**Crystals of space group Pm-3m that contain silicon and their density, elastic constant C12 and mean nearest-neighbour distance**

Listed here are 6 crystals of space group Pm-3m that contain silicon together with their density, elastic constant C12 and mean nearest-neighbour distance. The calculations used PBEsol as implemented in Quantum ESPRESSO 7.5. Only the mean atomic mass is not calculated. It is fixed by the formula.

```
crystal,mean atomic mass (u),density (g/cm³),C12 (GPa),mean nearest-neighbour distance (Å)
NbSi3N4,29.15,4.9,126.12,2.1398
AlFe3Si,44.52,5.3,14.65,2.2329
MgNi3Si,45.69,5.2,24.70,2.2599
Si,28.09,2.9,56.86,2.5109
Ca3SiO,32.86,2.7,28.64,2.5217
Ca3SiN,32.47,2.5,36.71,2.5676
```

On the whole, mean atomic mass runs against elastic constant C12: where the elastic constant C12 is higher, the mean atomic mass tends to be lower. NbSi3N4 and Si go against this: NbSi3N4 has the higher elastic constant C12 of the two (126.12 GPa against 56.86 GPa), yet its mean atomic mass is higher, 29.15 u against 28.09 u. Elastic constant C12 ranges from 14.65 GPa for AlFe3Si up to 126.12 GPa for NbSi3N4.